Crystals of three elements: maximum zone-centre phonon frequency without LO shift, shear modulus and longitudinal speed of sound

Below are the maximum zone-centre phonon frequency without LO shift, shear modulus and longitudinal speed of sound of 10 crystals of three elements. All values come from calculations with r2SCAN in the unnamed plane-wave code.

```
crystal  structure  max. phonon at Γ, no LO shift (cm⁻¹)  shear modulus (GPa)  longitudinal speed of sound (km/s)
Nb2CuRu     P4/mmm                                   219                   48                               5.351
TaMoN          R3m                                   622                   57                               5.431
HfNbC2    I4_1/amd                                   616                  211                               7.351
Ta3NbC4     P4/mmm                                   649                  219                               7.006
TaRhRu2     P4/mmm                                   216                  147                               5.932
Mg2SnO4       Pbam                                   704                   90                               7.373
Cd2HgS3       P3m1                                   290                   16                               3.803
TiWC2         Pmm2                                   642                  134                               6.802
NaMgAs      P4/nmm                                   316                   23                               4.754
ZnSnO3        C2/m                                   690                   51                               5.721
```

Taken over the whole table, a higher shear modulus is mostly found together with a higher longitudinal speed of sound. An exception is Mg2SnO4 against Ta3NbC4: Mg2SnO4 has the higher longitudinal speed of sound of the two (7.373 km/s against 7.006 km/s), yet its shear modulus of 90 GPa is lower than that of Ta3NbC4 (219 GPa). The longitudinal speed of sound ranges from 3.803 km/s for Cd2HgS3 to 7.373 km/s for Mg2SnO4.